**Table of elastic constant C11, Debye temperature and mean nearest-neighbour distance: crystals that contain gallium**

This table holds elastic constant C11, Debye temperature and mean nearest-neighbour distance of 10 crystals that contain gallium. Each value is a PBEsol result from Quantum ESPRESSO.

\begin{tabular}{lrrr}
\hline
crystal & C11 (GPa) & elastic Debye temperature (K) & mean nearest-neighbour distance (Å) \\
\hline
AlGaBiAs (P3m1) & 86.16 & 230 & 2.554 \\
GaInAs2 (I-42d) & 92.76 & 278 & 2.503 \\
GaCuSe2 (I-42d) & 97.61 & 280 & 2.392 \\
Al3Ga2As3P2 (R3m) & 143.34 & 399 & 2.403 \\
HfGaAu (half-Heusler) & 186.63 & 261 & 2.681 \\
AlGaO3 (cubic perovskite) & 294.90 & 596 & 1.969 \\
Y3GaN4 (R-3m) & 302.21 & 482 & 2.337 \\
YScGaN3 (P3m1) & 345.63 & 547 & 2.237 \\
GaN (rock salt) & 361.10 & 716 & 2.110 \\
GaBN2 (P-4m2) & 528.23 & 934 & 1.703 \\
\hline
\end{tabular}

Crystals with a larger mean nearest-neighbour distance mostly have a lower Debye temperature. Against the trend, Al3Ga2As3P2 has a larger mean nearest-neighbour distance than GaCuSe2, 2.403 Å against 2.392 Å, and a Debye temperature that is higher, 399 K against 280 K. The mean nearest-neighbour distance ranges from 1.703 Å for GaBN2 to 2.681 Å for HfGaAu.